The table lists the lattice parameter a and density of 8 crystals of space group P-62m that contain nickel. All values come from calculations with PBE in SIESTA.

| crystal | a (Å) | density (g/cm³) |
|---|---|---|
| NiPdSi | 6.1613 | 8.34 |
| Ni6Sn2P | 6.5611 | 8.46 |
| AlNi6Sn2 | 6.9958 | 8.36 |
| Ni6Si2B | 6.1297 | 7.47 |
| ZrAlNi | 6.8259 | 6.11 |
| LiLaNi | 7.2291 | 5.53 |
| Ni6Sn2B | 6.5781 | 8.67 |
| Ni6Sn2C | 6.6049 | 8.78 |

The table places LiLaNi at the top in lattice parameter a with 7.2291 Å and Ni6Si2B at the bottom with 6.1297 Å. In these crystals, the density does not follow the lattice parameter a in any clear way.